Calculated maximum atomic spin moment and gap between filled and empty levels of point defects in crystals that contain magnesium

The table below listed the maximum atomic spin moment and gap between filled and empty levels of 10 point defects in crystals that contain magnesium, all calculated with HSE06 in VASP. All crystal structures had been relaxed beforehand with LDA.

```
crystal     crystal structure                                             defect  max. spin moment of an atom (μB)  gap between filled and empty levels (eV)
Mg3Zn2O5                 C2/m                         Cu-doped, cell of 30 atoms                               0.8                                     2.725
MgScGaO4                  R3m                         Ti-doped, cell of 28 atoms                               0.9                                     0.693
Mg3Zn2CdO6               P3m1                         Ni-doped, cell of 36 atoms                               1.7                                     0.402
Mg7ZnO8                  Cmmm                          N-doped, cell of 32 atoms                               0.4                                     1.538
MgTiBi2O6                  R3  Ti-on-Bi antisite (site 2 of 2), cell of 30 atoms                               0.6                                     1.008
Mg3MnTe4                P-4m2                  Mn interstitial, cell of 33 atoms                               4.4                                     1.050
MgSnN2                    R3m                       Sn vacancy, cell of 63 atoms                               1.1                                     0.347
Mg2Zn3O5                   Cm                         Ag-doped, cell of 30 atoms                               0.4                                     0.883
Mg2Cd2SeS3               Pmm2                                             25% Bi                               0.4                                     0.231
Mg2TiGeO6                  R3                         Bi-doped, cell of 40 atoms                               0.2                                     1.375
```

Comparing the columns for gap between filled and empty levels and maximum atomic spin moment revealed no clear tendency in either direction. In this set, the gap between filled and empty levels ranged from 0.231 eV for Mg2Cd2SeS3 with 25% Bi to 2.725 eV for Cu-doped Mg3Zn2O5.